This table collects calculated effective electron mass, band gap and effective hole mass for 6 crystals that contain yttrium, obtained with LDA in GPAW. These calculations start from structures relaxed with another method, PBE+D3(BJ). The mean atomic mass requires no calculation beyond the formula itself.

| crystal | structure | electron mass (mₑ) | mean atomic mass (u) | band gap (eV) | hole mass (mₑ) |
|---|---|---|---|---|---|
| Y2Bi2Te3Se3 | Cm | 0.194 | 122 | 0.9 | 0.4 |
| YPbPI2 | P-6m2 | 1.011 | 116 | 0.6 | 0.7 |
| YAlO3 | P3m1 | 0.386 | 33 | 2.8 | 1.3 |
| Y2SeS2 | P-3m1 | 0.894 | 64 | 1.3 | 1.3 |
| YBiI6 | R3 | 1.961 | 132 | 2.7 | 1.4 |
| LiYNCl | R3m | 0.682 | 36 | 3.4 | 1.7 |

The largest band gap in the table belongs to LiYNCl (3.4 eV), the smallest to YPbPI2 (0.6 eV). As a tendency, the effective hole mass grows with the band gap across these crystals. Y2Bi2Te3Se3 has a larger band gap than YPbPI2 (0.9 eV against 0.6 eV), yet its effective hole mass is smaller: 0.4 mₑ against 0.7 mₑ.

Band gaps from LDA are usually lower than the measured ones. Calculations like these do not tell whether every listed crystal can be made. Some have never been made and exist only on paper.